Crystals of four elements: volume per atom and effective electron mass

For 9 crystals of four elements I calculated the volume per atom and effective electron mass with r2SCAN+D3(BJ), using the unnamed plane-wave code. The results are in the table below. Mean atomic masses are not from the calculations but from the formulas.

| crystal | mean atomic mass (u) | volume per atom (Å³) | electron mass (mₑ) |
|---|---|---|---|
| BiSbS2I2 (Pmn2_1) | 108.11 | 30.6 | 0.379 |
| Sc2CuAgS4 (I-42m) | 48.70 | 22.0 | 1.454 |
| Al4TeSeS2 (P3m1) | 47.33 | 24.7 | 0.714 |
| LuInCu2O4 (P-3m1) | 60.11 | 13.9 | 0.508 |
| H4CN2O (P2_12_12) | 7.51 | 8.1 | 0.947 |
| Zr2SiGeO8 (I-4) | 34.26 | 10.1 | 2.375 |
| YSc2AlN4 (I4/mmm) | 32.73 | 11.5 | 0.292 |
| LiGa2AgSe4 (I-4) | 71.27 | 23.6 | 0.181 |
| YSc2Ga2N5 (Imm2) | 38.83 | 11.3 | 0.358 |

Of all entries, BiSbS2I2 has the largest volume per atom, at 30.6 Å³, and H4CN2O has the smallest, at 8.1 Å³. Where the volume per atom is larger, the mean atomic mass is usually higher too. Al4TeSeS2 does not fit the trend. Compared with LuInCu2O4, its volume per atom is larger (24.7 Å³ against 13.9 Å³), while its mean atomic mass is lower (47.33 u against 60.11 u). For the crystals that contain sulfur, 3 in all, the volume per atom averages 25.8 Å³. For the remaining ones it averages 13.1 Å³.